For 9 crystals that contain iodine, we calculated the minimum direct gaps with r2SCAN+D3(BJ), using VASP. The results are collected in the following table. All calculations start from structures relaxed beforehand with PBE+D3(BJ). No calculation is involved in the mean atomic mass. It is fixed by the formula.

\begin{tabular}{lrr}
\hline
crystal & minimum direct gap (eV) & mean atomic mass (u) \\
\hline
BiI3 (P-3) & 2.8 & 147.4 \\
SbI3 (R-3) & 2.2 & 125.6 \\
Cd2I3Cl (R-3m) & 2.3 & 106.8 \\
SbSI (Pnma) & 1.9 & 93.6 \\
SbSI (P2\_1/m) & 1.7 & 93.6 \\
MgI2 (CdI2 type) & 4.6 & 92.7 \\
MgCdI2Br2 (Pmm2) & 2.9 & 91.7 \\
BeI2 (Ibam) & 4.4 & 87.6 \\
Zn2PI (R3m) & 1.3 & 72.2 \\
\hline
\end{tabular}

Of all crystals here, Zn2PI comes out with the smallest minimum direct gap, 1.3 eV. At the other end is MgI2, with 4.6 eV. There is no clear connection between the minimum direct gap and the mean atomic mass of these crystals. The mean minimum direct gap is 1.9 eV for the 3 crystals that contain antimony and 3.0 eV for all others.